The values in the table come from PBE calculations in VASP and give the effective hole mass and volume per atom of 10 crystals of space group Pm. The formula fixes the mean atomic mass, so this column does not depend on the calculations.

```
crystal     hole mass (mₑ)  volume per atom (Å³)  mean atomic mass (u)
KNaH2Se2              0.78                  24.2                 37.01
Zn4TeSe2S             0.24                  24.1                 72.39
Mg4TeSe2S             0.52                  27.5                 51.85
Sc3AlN4               0.41                  12.8                 27.23
AlGa2BN4              0.59                   9.9                 29.16
Ga5InN6               0.29                  12.4                 45.62
Al2GaSb2As            0.26                  27.9                 73.69
Zn4Te2SeS             0.18                  25.6                 78.47
Ga3AlAs4              0.10                  23.7                 66.98
Zn7HgTe7Se            0.18                  29.6                101.90
```

The effective hole mass is largest for KNaH2Se2, at 0.78 mₑ, and smallest for Ga3AlAs4, at 0.10 mₑ. In most cases, a crystal with a larger effective hole mass has a lower mean atomic mass. The tendency does not hold for KNaH2Se2 and Sc3AlN4. With 0.78 mₑ against 0.41 mₑ, KNaH2Se2 has the larger effective hole mass, yet its mean atomic mass is higher: 37.01 u against 27.23 u. Al2GaSb2As and Ga3AlAs4 form a further exception: Al2GaSb2As has the larger effective hole mass (0.26 mₑ against 0.10 mₑ), yet its mean atomic mass of 73.69 u is higher than the 66.98 u of Ga3AlAs4. Averaged over the 3 crystals that contain zinc, the effective hole mass is 0.20 mₑ, compared with 0.42 mₑ for the rest.